On the volume per atom, elastic constant C44, Poisson's ratio and Debye temperature of crystals of two elements

We calculated the volume per atom, elastic constant C44, Poisson's ratio and Debye temperature of 17 crystals of two elements with PBE, running Quantum ESPRESSO, and the values are set out in the table below.

<table>
<tr><th>crystal</th><th>volume per atom (Å³)</th><th>C44 (GPa)</th><th>Poisson's ratio</th><th>elastic Debye temperature (K)</th></tr>
<tr><td>BaHg (CsCl type)</td><td>37.196</td><td>15.14</td><td>0.2661</td><td>130</td></tr>
<tr><td>Li3Cu (Cu3Au type)</td><td>15.134</td><td>20.10</td><td>0.3041</td><td>308</td></tr>
<tr><td>LaIn3 (Cu3Au type)</td><td>27.605</td><td>29.87</td><td>0.2629</td><td>215</td></tr>
<tr><td>LaZn (CsCl type)</td><td>26.514</td><td>35.07</td><td>0.2742</td><td>222</td></tr>
<tr><td>CaSi2 (P4_332)</td><td>21.617</td><td>35.39</td><td>0.3558</td><td>343</td></tr>
<tr><td>Si3Sn5 (P-43m)</td><td>30.013</td><td>35.95</td><td>0.2453</td><td>267</td></tr>
<tr><td>TaNb (CsCl type)</td><td>18.221</td><td>46.97</td><td>0.3761</td><td>255</td></tr>
<tr><td>ScSi3 (Cu3Au type)</td><td>15.592</td><td>58.35</td><td>0.2974</td><td>477</td></tr>
<tr><td>NaPt2 (cubic Laves)</td><td>18.100</td><td>82.80</td><td>0.2691</td><td>294</td></tr>
<tr><td>TiO2 (P4_2/mnm)</td><td>10.667</td><td>116.77</td><td>0.2783</td><td>773</td></tr>
<tr><td>InN (rock salt)</td><td>12.915</td><td>119.07</td><td>0.2535</td><td>478</td></tr>
<tr><td>LuN (rock salt)</td><td>13.257</td><td>149.39</td><td>0.1801</td><td>487</td></tr>
<tr><td>TaRu3 (Cu3Au type)</td><td>14.777</td><td>173.05</td><td>0.2971</td><td>420</td></tr>
<tr><td>TaN (WC type)</td><td>10.916</td><td>235.07</td><td>0.2130</td><td>598</td></tr>
<tr><td>NbIr3 (Cu3Au type)</td><td>15.064</td><td>245.68</td><td>0.2347</td><td>443</td></tr>
<tr><td>AlN (rock salt)</td><td>8.465</td><td>302.97</td><td>0.1685</td><td>1171</td></tr>
<tr><td>SiC7 (P-43m)</td><td>6.912</td><td>379.92</td><td>0.1210</td><td>1715</td></tr>
</table>

As a tendency, the volume per atom decreased across the table as the elastic constant C44 increased. An exception was found in NbIr3 and TiO2. Although the elastic constant C44 was higher for NbIr3 (245.68 GPa) than for TiO2 (116.77 GPa), the volume per atom of NbIr3 was larger: 15.064 Å³ against 10.667 Å³. The highest elastic constant C44 in the table was that of SiC7, 379.92 GPa, and the lowest was that of BaHg, 15.14 GPa.